# Table of formation energy and lattice parameter a for crystals of space group Fm-3m that contain fluorine

Below you find the formation energy and lattice parameter a for 18 crystals of space group Fm-3m that contain fluorine. The numbers are calculated values. We used PBE+U in VASP 6.6.1. No calculation is behind the mean atomic mass. You can read it off the formula. Some of these crystals exist only on paper. Calculations of this kind cannot show which of them can be made.

| crystal | formation energy (eV/atom) | mean atomic mass (u) | a (Å) |
|---|---|---|---|
| Na2LiCrF6 | −3.07 | 21.9 | 7.841 |
| K2LiNiF6 | −2.70 | 25.8 | 8.058 |
| K2NiAgF6 | −2.38 | 35.9 | 8.462 |
| Rb2NaCrF6 | −3.13 | 36.0 | 8.592 |
| K2MnInF6 | −2.81 | 36.2 | 8.837 |
| Rb2NaNiF6 | −2.67 | 36.7 | 8.527 |
| Rb2KFeF6 | −2.96 | 38.0 | 9.031 |
| Rb2MnCuF6 | −2.69 | 40.3 | 8.440 |
| Rb3CrF6 | −3.09 | 42.2 | 9.214 |
| EuZr3O4F6 | −4.04 | 43.1 | 11.024 |
| K2NiHgF6 | −2.44 | 45.1 | 8.648 |
| Rb2CrInF6 | −2.86 | 45.2 | 9.117 |
| Rb2TlFeF6 | −2.73 | 54.5 | 9.232 |
| Hf3CoO4F6 | −3.61 | 55.2 | 10.729 |
| Cs2InNiF6 | −2.61 | 55.3 | 8.889 |
| Cs2NaGdF6 | −3.58 | 56.0 | 9.267 |
| Cs2TlFeF6 | −2.75 | 64.0 | 9.377 |
| CrInTl2F6 | −2.44 | 69.0 | 9.076 |

The lattice parameter a spans a range from 7.841 Å for Na2LiCrF6 to 11.024 Å for EuZr3O4F6. Compare the mean atomic mass with the lattice parameter a. On the whole, a higher mean atomic mass comes with a larger lattice parameter a. CrInTl2F6 and EuZr3O4F6 break the pattern. CrInTl2F6 has the higher mean atomic mass, at 69.0 u against 43.1 u. Its lattice parameter a, 9.076 Å, is smaller than the 11.024 Å of EuZr3O4F6. Cs2InNiF6 against Rb3CrF6 breaks the tendency too. The mean atomic mass is 55.3 u for Cs2InNiF6 and 42.2 u for Rb3CrF6, so Cs2InNiF6 has the higher mean atomic mass. Even so, Cs2InNiF6 has the smaller lattice parameter a, with 8.889 Å against 9.214 Å.